Calculated Fermi velocity and density of states near the Fermi level of crystals that contain zirconium

We calculated the Fermi velocity and density of states near the Fermi level of 6 crystals that contain zirconium with PBEsol+SOC, running GPAW, and the values are set out in the table below. Before these calculations, the structures had been relaxed with a different method, PBEsol. No calculation was needed for the mean atomic mass, which was obtained from the formula of each crystal.

```
crystal,structure,mean Fermi velocity (×10⁵ m/s),mean atomic mass (u),DOS within 0.2 eV of the Fermi level (states/eV per atom)
Zr2BC,P-3m1,5.15,51.32,0.4
Zr2CN,P-3m1,4.86,52.12,0.3
ZrN,NiAs type,4.62,52.62,0.4
Zr2PC,P-3m1,3.17,56.36,0.6
ZrNi,Cmcm,3.12,74.96,0.7
ZrNb3,Cmmm,3.56,92.49,1.6
```

Among the crystals of the table, ZrNb3 had the highest density of states near the Fermi level, at 1.6 states/eV per atom, and Zr2CN the lowest, at 0.3 states/eV per atom. In most cases, a crystal with a higher mean atomic mass than another also had a higher density of states near the Fermi level. An exception was found in Zr2CN and Zr2BC. Although the mean atomic mass was higher for Zr2CN (52.12 u) than for Zr2BC (51.32 u), the density of states near the Fermi level of Zr2CN was lower: 0.3 states/eV per atom against 0.4 states/eV per atom. The mean density of states near the Fermi level was 0.4 states/eV per atom for the 3 crystals that contain carbon and 0.9 states/eV per atom for the others.